Results for crystals of space group Cmcm: Fermi velocity and mean nearest-neighbour distance

We calculated Fermi velocity and mean nearest-neighbour distance for 10 crystals of space group Cmcm. The runs used r2SCAN in GPAW 26.7.0. Results are in the table.

| crystal | mean Fermi velocity (×10⁵ m/s) | mean nearest-neighbour distance (Å) |
|---|---|---|
| TiNi | 2.796 | 2.52 |
| TiAl | 3.589 | 2.64 |
| ZrNi | 3.622 | 2.64 |
| HfNi | 3.702 | 2.63 |
| GaMo | 3.849 | 2.58 |
| VB | 4.080 | 2.01 |
| AlNi | 6.237 | 2.37 |
| ReB | 6.251 | 2.03 |
| NiP | 6.888 | 2.27 |
| WB | 7.025 | 2.09 |

Crystals with a higher Fermi velocity mostly have a smaller mean nearest-neighbour distance. Compare NiP and VB. Fermi velocity: 6.888 ×10⁵ m/s and 4.080 ×10⁵ m/s. Mean nearest-neighbour distance: 2.27 Å and 2.01 Å. So NiP has the higher Fermi velocity but the larger mean nearest-neighbour distance. The Fermi velocity ranges from 2.796 ×10⁵ m/s for TiNi to 7.025 ×10⁵ m/s for WB.